Table of degree of spin polarisation near the Fermi level, density, maximum atomic spin moment and lattice parameter a for crystals with the cubic perovskite structure

This table gives the degree of spin polarisation near the Fermi level, density, maximum atomic spin moment and lattice parameter a of 9 crystals with the cubic perovskite structure as calculated with PBEsol in Quantum ESPRESSO.

| crystal | degree of spin polarisation (%) | density (g/cm³) | max. spin moment of an atom (μB) | a (Å) |
|---|---|---|---|---|
| LaFeS3 | 69 | 5.277 | 2.2 | 4.507 |
| YFeS3 | 69 | 4.516 | 2.2 | 4.458 |
| CsTiF3 | 100 | 5.089 | 1.3 | 4.265 |
| RuPbO3 | 1 | 9.752 | 0.7 | 3.929 |
| CaRuO3 | 6 | 5.418 | 0.9 | 3.870 |
| LaMnO3 | 27 | 7.064 | 2.8 | 3.845 |
| LaVO3 | 23 | 6.966 | 0.4 | 3.842 |
| FePbO3 | 4 | 9.238 | 2.7 | 3.824 |
| InFeO3 | 51 | 6.973 | 2.3 | 3.734 |

No crystal here exceeds RuPbO3 in density, which reaches 9.752 g/cm³, and none falls below YFeS3, which comes to 4.516 g/cm³. As a rule, where the degree of spin polarisation near the Fermi level is higher, the density is lower. Compare LaMnO3 with CaRuO3: although LaMnO3 has the higher degree of spin polarisation near the Fermi level, 27 % as opposed to 6 %, its density (7.064 g/cm³) is higher than that of CaRuO3 (5.418 g/cm³).